# Density and volume per atom of crystals of space group Cm from calculation

This table holds calculated values, not measured ones: the density and volume per atom of 14 crystals of space group Cm, obtained with PET-OMat-S in UPET 0.3.1. The mean atomic mass is given by the formula and does not depend on the calculations. These calculations cannot tell us whether every one of these crystals can actually be made. Some are known only on paper.

| crystal | mean atomic mass (u) | density (g/cm³) | volume per atom (Å³) |
|---|---|---|---|
| W2MoN3 | 84 | 13.59 | 10.29 |
| Mg2SiGeO6 | 25 | 3.60 | 11.33 |
| AlIn2N3 | 50 | 5.88 | 14.05 |
| Ge3C2 | 48 | 5.67 | 14.17 |
| ZnCdO2 | 52 | 5.97 | 14.58 |
| Si2GeC | 35 | 3.85 | 15.17 |
| Al3As2P | 44 | 3.20 | 22.61 |
| CdPbS2 | 96 | 6.67 | 23.87 |
| Ag2As2Se3S3 | 70 | 4.52 | 25.67 |
| Zn3Hg2Te2Se2S | 104 | 6.19 | 27.99 |
| Ga5In2Sb5P2 | 89 | 5.15 | 28.77 |
| CaMg3Se4 | 54 | 3.07 | 29.03 |
| AlGa3Sb4 | 90 | 4.99 | 30.09 |
| GeSn3Pb4 | 157 | 6.82 | 38.28 |

As a tendency, the mean atomic mass and the volume per atom rise together in this table. W2MoN3 and Al3As2P go against this: with 84 u against 44 u, W2MoN3 has the higher mean atomic mass, while its volume per atom (10.29 Å³) is smaller than that of Al3As2P (22.61 Å³). Of all the crystals here, GeSn3Pb4 has the largest volume per atom (38.28 Å³), while W2MoN3 has the smallest (10.29 Å³).